For 6 point defects in crystals that contain tellurium, the outward shift of the neighbours, maximum shift of a host atom and maximum gap near the Fermi level were computed at the PBE level in Quantum ESPRESSO and are listed here.

```
crystal     crystal structure                                                                           defect  mean outward shift of neighbours (Å)  max. shift of a host atom (Å)  max. gap near the Fermi level (eV)
MgZnCd2Te4                I-4                                              Cd-on-Zn antisite, cell of 32 atoms                                   0.1                           0.15                               1.107
ZnTe                 wurtzite                                                     Te vacancy, cell of 35 atoms                                  −0.1                           1.34                               1.244
Y2MgTe4                 P-6m2                                       Te vacancy (4-fold site), cell of 27 atoms                                  −0.3                           0.55                               0.749
Pb4Te2SeS                C2/m                 Se-on-Pb antisite (next to 1 S, 2 Se and 3 Te), cell of 32 atoms                                   0.0                           0.39                               0.220
Cs4CdHgTe2               R-3m      Cd-on-Hg antisite, −2% biaxial strain in the (0001) plane, cell of 32 atoms                                   0.0                           0.01                               1.600
ZnCdTeSe                   Cm  Zn-on-Cd antisite, +2.25% biaxial strain in the (11-20) plane, cell of 32 atoms                                  −0.1                           0.15                               0.359
```

Of the crystals in the table, the Cd-on-Hg antisite in Cs4CdHgTe2 had the largest maximum gap near the Fermi level (1.600 eV) and the Se-on-Pb antisite in Pb4Te2SeS the smallest maximum gap near the Fermi level (0.220 eV). The maximum gap near the Fermi level did not follow the maximum shift of a host atom in any clear way here.